# Effective electron mass, effective hole mass and minimum direct gap in a set of crystals of space group P3m1

Using VASP with LDA, we calculated the effective electron mass, effective hole mass and minimum direct gap for 11 crystals of space group P3m1. The table shows what came out. The crystal structures had been relaxed with PBEsol before these calculations.

```json
[
  {"crystal": "Mg2AsI", "electron mass (mₑ)": 0.127, "hole mass (mₑ)": 0.285, "minimum direct gap (eV)": 1.5},
  {"crystal": "MgZnSnO3", "electron mass (mₑ)": 0.331, "hole mass (mₑ)": 3.288, "minimum direct gap (eV)": 1.1},
  {"crystal": "Al3As2P", "electron mass (mₑ)": 0.317, "hole mass (mₑ)": 0.269, "minimum direct gap (eV)": 2.0},
  {"crystal": "ZnCd3Te4", "electron mass (mₑ)": 0.058, "hole mass (mₑ)": 0.154, "minimum direct gap (eV)": 0.6},
  {"crystal": "InAlSb2", "electron mass (mₑ)": 0.028, "hole mass (mₑ)": 0.068, "minimum direct gap (eV)": 0.3},
  {"crystal": "AlIn2AsP2", "electron mass (mₑ)": 0.059, "hole mass (mₑ)": 0.132, "minimum direct gap (eV)": 0.6},
  {"crystal": "Cu5AuI6", "electron mass (mₑ)": 0.121, "hole mass (mₑ)": 0.400, "minimum direct gap (eV)": 0.7},
  {"crystal": "ScGaInN3", "electron mass (mₑ)": 0.360, "hole mass (mₑ)": 0.673, "minimum direct gap (eV)": 1.8},
  {"crystal": "MgZnGeO3", "electron mass (mₑ)": 1.426, "hole mass (mₑ)": 2.966, "minimum direct gap (eV)": 1.1},
  {"crystal": "MgZnSe2", "electron mass (mₑ)": 0.121, "hole mass (mₑ)": 0.318, "minimum direct gap (eV)": 1.5},
  {"crystal": "Zn5CdTe5Se", "electron mass (mₑ)": 0.074, "hole mass (mₑ)": 0.213, "minimum direct gap (eV)": 0.3}
]
```

On the whole, the effective electron mass goes up with the minimum direct gap: where the minimum direct gap is larger, the effective electron mass tends to be larger too. Al3As2P and MgZnGeO3 go against this. Although Al3As2P has the larger minimum direct gap of the two, 2.0 eV against 1.1 eV, its effective electron mass is smaller, 0.317 mₑ against 1.426 mₑ.